Calculated values of lattice parameter c and mean nearest-neighbour distance for 9 crystals of space group Pnnm that contain antimony are collected in the table. All calculations used PBEsol and were run in VASP.

```
crystal     c (Å)  mean nearest-neighbour distance (Å)
WSb2       3.0074                               2.7431
FeSb2      3.1185                               2.5249
CrSb2      3.1427                               2.6546
RuSb2      3.1752                               2.6148
MoSb2      3.1799                               2.6931
OsSb2      3.2056                               2.6224
CoSb2      3.3462                               2.5155
NiSb2      3.8328                               2.5165
Ca3In2Sb4  4.7207                               2.9524
```

Across the table, the mean nearest-neighbour distance varies without evident dependence on the lattice parameter c. Among these crystals, the lattice parameter c is largest for Ca3In2Sb4 (4.7207 Å) and smallest for WSb2 (3.0074 Å).